### Table of density of states near the Fermi level and Fermi velocity: crystals that contain silver

The density of states near the Fermi level and Fermi velocity below were calculated for 14 crystals that contain silver with LDA, using Elk. Structures were relaxed beforehand with r2SCAN. Unlike the other columns, mean atomic mass is taken from the formula rather than calculated.

```
crystal    structure  mean atomic mass (u)  DOS within 0.2 eV of the Fermi level (states/eV per atom)  mean Fermi velocity (×10⁵ m/s)
Zn2CuAg       P4/mmm                  75.5                                                      0.245                           12.05
InCuAgIr        Pmmm                 119.6                                                      0.276                            6.69
AgAu2Sn       P4/mmm                 155.1                                                      0.277                           10.04
AlAg            Cmmm                  67.4                                                      0.279                           10.63
CuAg            R-3m                  85.7                                                      0.290                           12.11
CuAg          P4/mmm                  85.7                                                      0.293                            9.93
Cu3Ag           C2/m                  74.6                                                      0.296                           10.14
TiAg          P4/nmm                  77.9                                                      0.521                            3.65
HfAg          P4/nmm                 143.2                                                      0.538                            4.92
AgW3      Cu3Au type                 164.8                                                      0.572                            6.21
ZrAg          P4/nmm                  99.5                                                      0.575                            4.90
CaAg            Cmcm                  74.0                                                      0.585                            5.54
AgF        rock salt                  63.4                                                      0.661                            1.83
AgPt       CsCl type                 151.5                                                      1.245                            3.13
```

Fermi velocity ranges from 1.83 ×10⁵ m/s for AgF to 12.11 ×10⁵ m/s for CuAg (R-3m). Crystals with a higher density of states near the Fermi level mostly have a lower Fermi velocity. Against this tendency, the density of states near the Fermi level of CuAg (R-3m) exceeds that of InCuAgIr (0.290 states/eV per atom against 0.276 states/eV per atom), while its Fermi velocity is higher: 12.11 ×10⁵ m/s against 6.69 ×10⁵ m/s. Mean Fermi velocity: 10.18 ×10⁵ m/s for the 5 crystals that contain copper, 5.65 ×10⁵ m/s for the rest. Replacing one element by its heavier group neighbours raises the Fermi velocity each time: TiAg 3.65 ×10⁵ m/s, ZrAg 4.90 ×10⁵ m/s, HfAg 4.92 ×10⁵ m/s.